# Density, volume per atom and formation energy for a set of crystals that contain hafnium

For 12 crystals that contain hafnium, we calculated the density, volume per atom and formation energy with PBEsol in the unnamed plane-wave code, and the results are collected in the table below.

| crystal | structure | density (g/cm³) | volume per atom (Å³) | formation energy (eV/atom) |
|---|---|---|---|---|
| Hf3WO8 | Immm | 9.635 | 12.169 | -2.9921 |
| Zr2HfC3 | P-3m1 | 8.751 | 12.554 | -0.9580 |
| HfSi2 | fluorite | 6.594 | 19.699 | 0.2073 |
| Hf3VO8 | P-4m2 | 9.424 | 10.490 | -3.1394 |
| Mg2ZrHfO6 | Fm-3m | 5.139 | 13.388 | -2.5862 |
| HfTi2Nb3C5N | Cm | 8.051 | 10.777 | -0.9518 |
| HfGeO3 | cubic perovskite | 7.393 | 13.437 | -2.1434 |
| Hf3W5N8 | Pmm2 | 15.605 | 10.420 | -0.8343 |
| HfTiSe4 | P-4m2 | 6.884 | 21.799 | -0.8970 |
| BaHfIn2O6 | P4/mmm | 7.862 | 13.548 | -1.8287 |
| HfTi2Nb3C3N3 | Cm | 8.235 | 10.603 | -1.2255 |
| HfWO5 | Pmn2_1 | 7.410 | 14.160 | -2.6490 |

With few exceptions, the density is lower where the volume per atom is larger. For HfWO5 and Mg2ZrHfO6, the trend does not hold: the volume per atom is 14.160 Å³ for HfWO5 and 13.388 Å³ for Mg2ZrHfO6, whereas the density is 7.410 g/cm³ and 5.139 g/cm³, respectively, so the density of HfWO5 is higher.

In the comparison between HfWO5 and Mg2ZrHfO6, the larger volume per atom of HfWO5 is more than offset by its heavier atoms: 63.2 u on average against 41.4 u. Density being mean atomic mass divided by volume per atom, HfWO5 is the denser crystal. Nor does the tendency hold for Hf3WO8 and HfTi2Nb3C3N3. Here the volume per atom of Hf3WO8, 12.169 Å³, is larger than the 10.603 Å³ of HfTi2Nb3C3N3, but the corresponding density values are 9.635 g/cm³ and 8.235 g/cm³, so the density of Hf3WO8 is higher. Heavier atoms on average (70.6 u against 52.6 u) make Hf3WO8 the denser of the two, although its volume per atom is larger than that of HfTi2Nb3C3N3. This follows from density being the mean atomic mass over the volume per atom. The volume per atom ranges from 10.420 Å³ for Hf3W5N8 to 21.799 Å³ for HfTiSe4. The volume per atom hardly distinguishes Hf3W5N8 (10.420 Å³) from HfTi2Nb3C3N3 (10.603 Å³), but the density does, at 15.605 g/cm³ and 8.235 g/cm³.